Calculated volume per atom, minimum optical phonon frequency and maximum zone-centre phonon frequency without LO shift for crystals of space group R3m

The rows hold 11 crystals of space group R3m. Their volume per atom, minimum optical phonon frequency and maximum zone-centre phonon frequency without LO shift are calculated values, obtained with PBE in CP2K. The mean atomic mass is not a calculated result. It follows from the formula.

| crystal | volume per atom (Å³) | min. optical phonon at Γ (cm⁻¹) | max. phonon at Γ, no LO shift (cm⁻¹) | mean atomic mass (u) |
|---|---|---|---|---|
| AlInSbAs | 29.91 | 45.6 | 330.53 | 84.62 |
| CdPbSeS | 25.32 | 59.4 | 193.52 | 107.66 |
| Al2In3Sb4N | 30.15 | -203.8 | 483.49 | 89.95 |
| AlBAsN | 12.66 | 157.1 | 839.42 | 31.68 |
| LiSnTeSe | 25.74 | 75.0 | 242.40 | 83.06 |
| LaLuCO | 16.74 | 78.0 | 530.37 | 85.47 |
| GaAlN2 | 11.27 | 185.9 | 692.26 | 31.18 |
| Hg4Te3Se | 35.69 | 17.4 | 149.93 | 158.02 |
| SiGe9 | 23.74 | 45.2 | 372.28 | 68.18 |
| KNbSe3 | 28.52 | 43.7 | 254.49 | 73.78 |
| Si3Ge3Sn4 | 27.80 | 32.8 | 432.53 | 77.70 |

The largest volume per atom belongs to Hg4Te3Se (35.69 Å³), and the smallest volume per atom to GaAlN2 (11.27 Å³). Where the volume per atom is larger, the minimum optical phonon frequency is mostly lower. Exceptions exist. Take AlInSbAs: its volume per atom, 29.91 Å³, is larger than that of Si3Ge3Sn4, 27.80 Å³. Yet its minimum optical phonon frequency, 45.6 cm⁻¹, is higher than that of Si3Ge3Sn4, 32.8 cm⁻¹. In volume per atom, AlInSbAs and Al2In3Sb4N are close, at 29.91 Å³ and 30.15 Å³. In minimum optical phonon frequency they are far apart, at 45.6 cm⁻¹ and -203.8 cm⁻¹.

The table lists imaginary frequencies as negative numbers. A structure with such a mode is not stable as given. A calculation like this says nothing about synthesis. Some of these crystals exist only on paper.